Elastic constant C33 and elastic constant C44 computed for a set of crystals of space group P-6m2

The elastic constant C33 and elastic constant C44 given here for 12 crystals of space group P-6m2 are results of SevenNet-0 calculations run in SevenNet. The mean atomic mass is fixed by the formula of each crystal.

```
crystal,C33 (GPa),mean atomic mass (u),C44 (GPa)
AlGaIn2O6,263.0,42.2,86.0
TiMo2CN2,665.1,46.6,79.5
YCo4Ni,260.6,63.9,55.2
Ti4TeO3,245.2,45.9,42.4
ZrMoN2,551.0,53.8,30.6
AlGaIn2S6,108.1,51.9,30.4
Pd4SiGe,219.1,87.7,26.6
Gd2GaAu2P,93.1,134.9,21.6
AlGaIn2Se6,77.4,80.0,17.9
Zr3Hf,91.4,113.0,13.2
LaGaCd,41.2,107.0,12.8
Na6BiSb,31.5,58.6,5.5
```

In general, the elastic constant C33 is higher where the elastic constant C44 is higher. Compared with ZrMoN2, YCo4Ni goes against the tendency. Its elastic constant C44 is higher (55.2 GPa against 30.6 GPa), but its elastic constant C33 is lower (260.6 GPa against 551.0 GPa).

AlGaIn2O6 has the highest elastic constant C44 in the set, 86.0 GPa, while Na6BiSb has the lowest elastic constant C44, 5.5 GPa. Down the group, AlGaIn2O6 86.0 GPa, AlGaIn2S6 30.4 GPa, AlGaIn2Se6 17.9 GPa, the elastic constant C44 decreases at every step.